**Point defects in crystals that contain zirconium: computed distance to the site's neighbours, change in volume per atom and substitution energy**

The table lists distance to the site's neighbours, change in volume per atom and substitution energy for 8 point defects in crystals that contain zirconium, calculated at the PET-OMat-S level with UPET.

| crystal | crystal structure | defect | mean distance to neighbours (Å) | change in volume (%) | substitution energy (eV) |
|---|---|---|---|---|---|
| Zr4Pd3PtSi4 | Pm | Sc-doped, cell of 24 atoms | 3.07 | -0.008 | 0.05 |
| ZrTiSi2Ge2 | C2 | Cu-doped, cell of 36 atoms | 2.96 | 0.056 | 1.09 |
| ZrGa3 | I4/mmm | Nb-doped, cell of 36 atoms | 2.90 | -0.987 | 0.94 |
| ZrAl2 | P6_3/mmc | In-doped, cell of 36 atoms | 2.74 | 0.992 | 0.94 |
| ZrTiCN | R3m | B-doped, cell of 32 atoms | 2.28 | 0.669 | 0.97 |
| ZrNbN2 | P-3m1 | C-doped, cell of 32 atoms | 2.25 | 0.197 | 1.15 |
| Zr2HfN3 | P-3m1 | Ta-doped, cell of 24 atoms | 2.25 | -1.104 | 1.79 |
| ZrHf2SnO8 | Pmmm | Y-doped, cell of 24 atoms | 2.23 | 2.803 | 2.76 |

Sc-doped Zr4Pd3PtSi4 has the largest distance to the site's neighbours in the table (3.07 Å), and Y-doped ZrHf2SnO8 has the smallest distance to the site's neighbours (2.23 Å). Crystals with a higher substitution energy mostly have a smaller distance to the site's neighbours, though not without exception.

Compare Cu-doped ZrTiSi2Ge2 with In-doped ZrAl2: the substitution energy is 1.09 eV against 0.94 eV, while the distance to the site's neighbours is 2.96 Å against 2.74 Å, so the distance to the site's neighbours of Cu-doped ZrTiSi2Ge2 is larger despite its higher substitution energy. The mean distance to the site's neighbours is 2.26 Å for the 3 crystals that contain nitrogen and 2.78 Å for all others. Defect energies are given for neutral defects, with atoms exchanged with the pure elements.